Mean nearest-neighbour distance and minimum direct gap of films that contain cadmium

This table covers 7 films that contain cadmium. For each, it gives the mean nearest-neighbour distance and minimum direct gap, calculated with PBE in SIESTA.

```
crystal          crystal structure    film  mean nearest-neighbour distance (Å)  minimum direct gap (eV)
Cd2PCl(11-20)                 P3m1   4.3 Å                                2.499                      2.3
CdF2(111)                 fluorite  15.9 Å                                2.378                      3.3
Cd4HgS5(100)                 I-4m2   6.3 Å                                2.525                      1.7
Cd2SeS(11-20)                 R-3m   4.0 Å                                2.547                      1.2
ScInCdO4(11-20)                R3m   3.5 Å                                2.073                      1.8
CdS(10-10)                wurtzite  10.7 Å                                2.516                      1.6
CdZnS2(11-20)                  R3m   5.9 Å                                2.380                      2.2
```

The mean nearest-neighbour distance largely runs against the minimum direct gap. Crystals with a larger minimum direct gap mostly show a smaller mean nearest-neighbour distance. An exception is Cd2PCl(11-20). Its minimum direct gap of 2.3 eV is larger than the 1.8 eV of ScInCdO4(11-20). Its mean nearest-neighbour distance of 2.499 Å is larger than the 2.073 Å of ScInCdO4(11-20). For mean nearest-neighbour distance, Cd2SeS(11-20) stands at the top with 2.547 Å. ScInCdO4(11-20) stands at the bottom with 2.073 Å.